We calculated the maximum zone-centre phonon frequency without LO shift and formation energy for 11 crystals that contain carbon using AM05 in VASP 6.6.1, and the results are gathered in the table.

| crystal | structure | max. phonon at Γ, no LO shift (cm⁻¹) | formation energy (eV/atom) |
|---|---|---|---|
| NiC | rock salt | 115.5 | 1.04 |
| Li2GeC | P6_3/mmc | 600.7 | 0.79 |
| HfSnC2 | P-4m2 | 672.0 | 0.35 |
| MoC | rock salt | 408.9 | 0.09 |
| HfSiC2 | P-4m2 | 749.1 | 0.04 |
| Al2GeC | P6_3/mmc | 606.1 | -0.02 |
| SiC | zinc blende | 788.6 | -0.26 |
| TaC | rock salt | 565.5 | -0.65 |
| TiC | rock salt | 546.6 | -0.88 |
| ZrC | rock salt | 442.3 | -0.90 |
| HfC | rock salt | 453.9 | -1.00 |

At 788.6 cm⁻¹, SiC tops the table in maximum zone-centre phonon frequency without LO shift, while NiC sits at the bottom with 115.5 cm⁻¹. In this table the maximum zone-centre phonon frequency without LO shift and the formation energy show no clear relation to each other. The series TiC 546.6 cm⁻¹, ZrC 442.3 cm⁻¹, HfC 453.9 cm⁻¹ replaces one element by the next one down its group each time. The maximum zone-centre phonon frequency without LO shift does not change in one direction throughout.